# Table of maximum zone-centre phonon frequency without LO shift, density of states near the Fermi level and Young's modulus for crystals of space group P3m1

In the following table you will find 10 crystals of space group P3m1 together with their maximum zone-centre phonon frequency without LO shift, density of states near the Fermi level and Young's modulus. All of these numbers were calculated with r2SCAN in the unnamed code.

\begin{tabular}{lrrr}
\hline
crystal & max. phonon at Γ, no LO shift (cm⁻¹) & DOS within 0.2 eV of the Fermi level (states/eV per atom) & Young's modulus (GPa) \\
\hline
Ga2InAs2N & 523.2 & 0.124 & 41.8 \\
GaIn2SbAs2 & 218.1 & 0.056 & 73.9 \\
AlCuPt2 & 371.2 & 0.342 & 194.4 \\
AgRhRu2 & 260.5 & 0.997 & 253.5 \\
TaNbN & 543.0 & 0.406 & 304.4 \\
TiAl2Mo3C2 & 675.4 & 0.356 & 312.4 \\
HfTa3Al2C2 & 654.0 & 0.305 & 320.1 \\
TaVN & 573.1 & 0.488 & 340.7 \\
ZrTiVN3 & 591.1 & 0.493 & 421.4 \\
ZrHf2C2N & 655.6 & 0.153 & 464.0 \\
\hline
\end{tabular}

The Young's modulus ranges from 41.8 GPa for Ga2InAs2N to 464.0 GPa for ZrHf2C2N. As a tendency, the Young's modulus and the maximum zone-centre phonon frequency without LO shift rise together in this table. The tendency does not hold for ZrTiVN3 and TiAl2Mo3C2. The Young's modulus of ZrTiVN3 is 421.4 GPa and that of TiAl2Mo3C2 is 312.4 GPa, but the maximum zone-centre phonon frequency without LO shift of ZrTiVN3, 591.1 cm⁻¹, is lower than the 675.4 cm⁻¹ of TiAl2Mo3C2. Of the crystals in the table, 3 contain carbon. Their mean Young's modulus is 365.5 GPa, while the others average 232.9 GPa.